**Density of states near the Fermi level and formation energy computed for crystals of four elements**

For this table I ran Quantum ESPRESSO with PBE on 17 crystals of four elements and took their density of states near the Fermi level and formation energy from the output. Unlike the other columns, the mean atomic mass needs no calculation. The formula determines it.

| crystal | structure | mean atomic mass (u) | DOS within 0.2 eV of the Fermi level (states/eV per atom) | formation energy (eV/atom) |
|---|---|---|---|---|
| Mg2VMnO6 | P4/mmm | 25.05 | 0.2 | -1.9654 |
| Al2Ga2PN3 | Cm | 33.30 | 0.0 | -0.5602 |
| Li4Mg2GaAu | R3m | 42.88 | 0.3 | -0.3409 |
| Sr2NbRuO6 | I4/m | 46.52 | 0.3 | -2.4279 |
| Nb2AlCoS2 | Pm | 55.97 | 0.4 | -0.6391 |
| CuSnPF | P4/mmm | 58.06 | 0.2 | -0.6624 |
| GaCdGeH | P3m1 | 63.94 | 0.2 | 0.2496 |
| Ni3PtSi3Ge | Pm | 66.01 | 0.3 | -0.4777 |
| Hf3Ti2CN4 | R3m | 69.92 | 0.3 | -1.5714 |
| Ca2SbPSe6 | Fm-3m | 70.67 | 0.7 | -0.4513 |
| Zr2Hf2CN3 | R-3m | 74.18 | 0.3 | -1.5673 |
| V2CuAuSe4 | P-6m2 | 84.79 | 0.5 | -0.3727 |
| YRh2ReSi2 | Cmmm | 89.52 | 0.7 | -0.7126 |
| AlGa3Bi3P | Cm | 111.76 | 0.1 | -0.0389 |
| Cd2BiTe6N | P31m | 121.34 | 0.5 | 0.1829 |
| La2Pd3IrSn4 | P4mm | 126.41 | 0.6 | -0.7581 |
| LaAlGaAu3 | P2/m | 137.75 | 0.4 | -0.6220 |

I can't find any clear relation between mean atomic mass and formation energy in this table. Take Hf3Ti2CN4 and Ca2SbPSe6: the mean atomic mass hardly differs (69.92 u against 70.67 u), while the formation energy goes from -1.5714 eV/atom to -0.4513 eV/atom. Split by whether they contain gallium, the crystals give mean formation energies of -0.2625 eV/atom (those 5) and -0.9519 eV/atom (the rest). The formation energy ranges from -2.4279 eV/atom for Sr2NbRuO6 up to 0.2496 eV/atom for GaCdGeH.